**Calculated density, formation energy and volume per atom of crystals that contain nitrogen**

The table lists the density, formation energy and volume per atom of 15 crystals that contain nitrogen, calculated with PBEsol+D3(BJ) in SIESTA 5.4.2.

| crystal | density (g/cm³) | formation energy (eV/atom) | volume per atom (Å³) |
|---|---|---|---|
| GaH3NF3 (Aem2) | 3.413 | −1.74 | 8.7 |
| InH3NF3 (Aem2) | 3.799 | −1.64 | 10.3 |
| SrSi6N8 (Imm2) | 3.513 | −1.47 | 11.6 |
| Si3N4 (P6_3/m) | 3.195 | −1.47 | 10.4 |
| CaSi6N8 (Imm2) | 3.092 | −1.42 | 11.5 |
| SiGeN2O (Cm) | 3.867 | −1.25 | 12.4 |
| MgSiN2 (P3m1) | 3.103 | −1.16 | 10.8 |
| Al2InN3 (Cm) | 4.895 | −1.15 | 11.9 |
| AlGaPN (R3m) | 3.949 | −0.59 | 14.9 |
| Al4GaAs3N2 (I-4m2) | 4.197 | −0.47 | 17.0 |
| AlGa3P2N2 (Cmm2) | 4.474 | −0.47 | 15.1 |
| GaInN2 (P3m1) | 6.599 | −0.43 | 13.4 |
| Al5As4N (R3m) | 3.716 | −0.38 | 20.0 |
| H13C16NO2 (P-1) | 1.584 | −0.15 | 8.2 |
| Sn3N4 (P6_3/m) | 5.873 | 0.05 | 16.6 |

In most cases, a crystal whose volume per atom is larger also has a higher density. An exception: Al5As4N, with a larger volume per atom than Al2InN3 (20.0 Å³ against 11.9 Å³), has a density of 3.716 g/cm³, which is lower than the 4.895 g/cm³ of Al2InN3. Density is the mean atomic mass divided by the volume per atom. With the mass in u and the volume in Å³, the quotient is multiplied by 1.6605 to obtain g/cm³. In the table, Al5As4N has the largest volume per atom, at 20.0 Å³, and H13C16NO2 has the smallest volume per atom, at 8.2 Å³. Averaged over the 3 crystals that contain hydrogen, the volume per atom is 9.1 Å³. Averaged over the others, it is 13.8 Å³.